The table below lists the maximum atomic spin moment and surface energy of 10 films that contain aluminium, calculated with PBEsol in Quantum ESPRESSO.

| crystal | crystal structure | film | max. spin moment of an atom (μB) | surface energy (J/m²) |
|---|---|---|---|---|
| VAlFeCo(110) | F-43m | 4.0 Å | 0.07 | 2.546 |
| VAlO3(0001) | R-3 | 13.6 Å | 1.32 | 1.705 |
| AlCo2Pt(110) | Pmmm | 8.5 Å | 1.57 | 1.790 |
| CrAl2FeGe2(001) | P-4m2 | 17.2 Å | 1.80 | 1.527 |
| Al2FeIr(110) | Heusler | 6.2 Å | 2.02 | 2.344 |
| AlFe(110) | CsCl type | 4.0 Å | 2.21 | 2.020 |
| MnAl2ReSn2(001) | P-4m2 | 12.2 Å | 2.72 | 1.050 |
| MnAlCo2(110) | Heusler | 9.9 Å | 2.90 | 2.710 |
| Mn2ZnAl(110) | P4/mmm | 5.7 Å | 3.07 | 2.037 |
| MnAlNi2(110) | Heusler | 6.1 Å | 3.44 | 2.026 |

Within this set, knowing the surface energy of a crystal says little about its maximum atomic spin moment. At 2.710 J/m², the surface energy of MnAlCo2(110) is the highest in the set. At the other end, MnAl2ReSn2(001) has a surface energy of 1.050 J/m².